Crystals of space group P-3m1: volume per atom and density

I run PBE+D3(BJ) calculations in VASP for 14 crystals of space group P-3m1, and the table shows the resulting volume per atom and density.

| crystal | volume per atom (Å³) | density (g/cm³) |
|---|---|---|
| ZnW2Br4 | 21.2 | 8.419 |
| WS2 | 20.3 | 6.759 |
| Ge2Sb2Te5 | 29.1 | 6.510 |
| SnO2 | 13.7 | 6.107 |
| Ti2PTe2 | 20.9 | 6.057 |
| CdI2 | 35.5 | 5.702 |
| Sr2Sb2O | 25.6 | 5.642 |
| PbAs8 | 27.3 | 5.447 |
| InSe | 31.3 | 5.148 |
| LiSe2 | 18.6 | 4.915 |
| CaMn2P2 | 16.2 | 4.339 |
| Mg3Sb2 | 25.3 | 4.157 |
| RbAs8 | 35.3 | 3.581 |
| LiP2 | 16.4 | 2.332 |

Sorting by density does not bring the volume per atom into any clear order in this set. The density comes from dividing the mean atomic mass (in u) by the volume per atom (in Å³). Multiplying by 1.6605 then gives the value in g/cm³. The density ranges from 2.332 g/cm³ for LiP2 up to 8.419 g/cm³ for ZnW2Br4. The crystals that contain phosphorus (3 of them) have a mean density of 4.243 g/cm³, the others one of 5.672 g/cm³. The density hardly separates CdI2 (5.702 g/cm³) from Sr2Sb2O (5.642 g/cm³), while the volume per atom does: 35.5 Å³ for CdI2, 25.6 Å³ for Sr2Sb2O.